Below are 15 crystals that contain aluminium with their density of states near the Fermi level, c-axis phonon-limited resistivity at 300 K, electron–phonon coupling constant and electron mean free path at 300 K. The values come from r2SCAN calculations in the unnamed code.

```
crystal              DOS within 0.2 eV of the Fermi level (states/eV per atom)  c-axis phonon-limited resistivity at 300 K (μΩ cm)  electron–phonon coupling λ  electron mean free path at 300 K (nm)
Al2Cu (CdI2 type)                                                         0.25                                                 7.6                         0.3                                   22.6
NbAl5Rh4 (P4/mmm)                                                         0.29                                                14.1                         0.2                                   20.4
AlCu3 (P6_3/mmc)                                                          0.29                                                 3.4                         0.3                                   19.9
TiAl5Co (P4/mmm)                                                          0.35                                                13.9                         0.2                                   14.1
Al2Ni (P-62m)                                                             0.36                                                18.8                         0.4                                   10.3
ZrTa3Al2C2 (P3m1)                                                         0.32                                                67.0                         0.3                                    8.4
VAl2Mo5 (P-4m2)                                                           0.32                                                29.6                         0.3                                    8.1
Sc3Al3Ga2Ru (P-62m)                                                       0.48                                                22.0                         0.3                                    7.9
Ti2AlN (R-3m)                                                             0.44                                                23.1                         0.3                                    7.9
Ta2Al3Ni (R-3m)                                                           0.48                                                18.3                         0.2                                    7.9
TiAlWMo (P4mm)                                                            0.50                                                59.3                         0.2                                    7.6
Nb3AlCu2 (P4/mmm)                                                         0.62                                                77.1                         0.4                                    6.2
TiAl5Cu (P4/mmm)                                                          0.55                                                29.8                         0.5                                    5.1
ZrAlC2 (R-3m)                                                             0.57                                                25.1                         0.7                                    4.2
Al2Ru3Mo3 (R32)                                                           0.74                                                43.4                         0.8                                    2.6
```

On the whole, the density of states near the Fermi level is lower where the electron mean free path at 300 K is longer. Compare Al2Ni with VAl2Mo5: the electron mean free path at 300 K is 10.3 nm and 8.1 nm respectively, so Al2Ni has the longer electron mean free path at 300 K, yet its density of states near the Fermi level is higher (0.36 states/eV per atom against 0.32 states/eV per atom). Al2Ru3Mo3 has the highest density of states near the Fermi level in the table (0.74 states/eV per atom) and Al2Cu the lowest (0.25 states/eV per atom).